Calculated minimum direct gap, effective hole mass and effective electron mass for crystals that contain arsenic

Here are 15 crystals that contain arsenic with their minimum direct gap, effective hole mass and effective electron mass. The values were calculated with PBE, using Quantum ESPRESSO. The structures were not relaxed with the same method. That step had been done with PBEsol beforehand. Only the mean atomic mass is not a calculated value here. It is taken from the formula of each crystal.

```
crystal	structure	minimum direct gap (eV)	hole mass (mₑ)	mean atomic mass (u)	electron mass (mₑ)
Al2In2Sb3As	Pmm2	0.36	0.078	90.48	0.039
CaCd2As2	P-3m1	0.36	0.083	82.95	0.045
AuAsP2Se7	C2	0.71	0.868	80.60	0.397
AlGaSbAs	R3m	0.43	0.116	73.35	0.084
Ga5SbAs2P2	I-4m2	0.50	0.110	68.22	0.051
GaAsP2Se6	P2_1	0.48	0.642	68.04	0.661
Al3Sb2As	P3m1	0.43	0.185	66.56	0.101
CaZn2As2	P-3m1	0.50	0.150	64.14	0.199
Ga2AsP	P-4m2	1.12	0.151	61.34	0.077
AlAs	zinc blende	1.95	0.236	50.95	0.325
AuAsP2S7	C2	1.18	0.829	50.75	0.485
CaMg2As2	P-3m1	1.66	0.239	47.71	0.371
Al3AsP2	P3m1	2.39	0.311	36.30	0.326
Mg6AsP3	R-3m	0.71	0.518	31.37	0.298
Si2As3PO14	P1	2.83	2.382	26.79	0.510
```

As a rough guide, the crystals whose effective electron mass is larger are mostly also the ones whose effective hole mass is larger. Compare GaAsP2Se6 with AuAsP2Se7: the effective electron mass is 0.661 mₑ for GaAsP2Se6 and 0.397 mₑ for AuAsP2Se7, so GaAsP2Se6 has the larger effective electron mass. Even so, its effective hole mass of 0.642 mₑ is smaller than the 0.868 mₑ of AuAsP2Se7. The effective electron mass ranges from 0.039 mₑ for Al2In2Sb3As up to 0.661 mₑ for GaAsP2Se6.